**Calculated lattice parameter a and density of crystals of space group P6_3/mmc that contain carbon**

Below are the lattice parameter a and density of 16 crystals of space group P6_3/mmc that contain carbon, each obtained from an r2SCAN+SOC calculation in the unnamed code.

\begin{tabular}{lrr}
\hline
crystal & a (Å) & density (g/cm³) \\
\hline
Ti3Al3C5 & 3.211 & 4.039 \\
Sc2GaC & 3.296 & 4.131 \\
Ti3AlC2 & 3.069 & 4.253 \\
Zr3Al3C5 & 3.348 & 5.132 \\
Nb2AlC & 3.103 & 6.417 \\
Zr2GaC & 3.333 & 6.448 \\
Nb3AlC2 & 3.116 & 6.787 \\
Nb2GaC & 3.138 & 7.689 \\
Nb2GeC & 3.262 & 7.817 \\
Nb2InC & 3.182 & 8.199 \\
GaMo2C & 3.056 & 8.583 \\
MoC & 2.913 & 8.605 \\
Hf3Al3C5 & 3.317 & 8.610 \\
Hf3AlC2 & 3.278 & 10.675 \\
Hf2GaC & 3.276 & 11.277 \\
Hf2InC & 3.312 & 11.446 \\
\hline
\end{tabular}

No clear relation between the density and the lattice parameter a is seen in this table.